**Computed change in volume per atom and distance to the site's neighbours across point defects in crystals that contain gallium**

Listed here are 15 point defects in crystals that contain gallium with their change in volume per atom and distance to the site's neighbours, each obtained from a SevenNet-l3i5+D3(BJ) calculation in SevenNet.

```
crystal	crystal structure	defect	change in volume (%)	mean distance to neighbours (Å)
Ga4InN5	I-4	P-doped, cell of 30 atoms	3.7	2.23
Al3GaO6	R3	Sn-doped, cell of 40 atoms	2.8	2.09
Ga2InN3	P6_3mc	Sn-doped, cell of 36 atoms	1.9	2.12
GaSe	P6_3/mmc	I-doped, +2.4% biaxial strain in the (0001) plane, cell of 32 atoms	1.5	2.79
AlGaO3	Cm	16.7% N	1.3	1.94
Ga4Te2SeS	P3m1	Sn-doped, cell of 32 atoms	0.8	2.76
GaIn3Se3S	P3m1	P-doped, cell of 32 atoms	0.6	2.51
Ga8Te3Se4S	P3m1	Al-doped, cell of 48 atoms	0.1	2.40
GaIn3S4	P3m1	Cd-doped, cell of 32 atoms	-0.1	2.60
Ga4TeSe3	P6_3mc	4.17% Ge	-0.1	2.51
Ga3InTeSe3	P3m1	Br-doped, −0.75% biaxial strain in the (0001) plane, cell of 32 atoms	-0.2	2.67
GaP	zinc blende	6.25% Si	-0.5	2.25
GaAgTe2	I-42d	Li-doped, cell of 32 atoms	-0.5	2.57
AlGa2SbP2	Imm2	Fe-doped, −2.25% biaxial strain in the (001) plane, cell of 30 atoms	-1.0	2.33
YGa2InN4	I-4	Hf-doped, cell of 32 atoms	-1.1	2.09
```

The largest distance to the site's neighbours in the table belongs to I-doped GaSe, at 2.79 Å, and the smallest to AlGaO3 with 16.7% N, at 1.94 Å. No clear connection between change in volume per atom and distance to the site's neighbours appears in these results. For the rest of the table the mean distance to the site's neighbours is 2.25 Å, whereas the 6 crystals that contain selenium average 2.61 Å.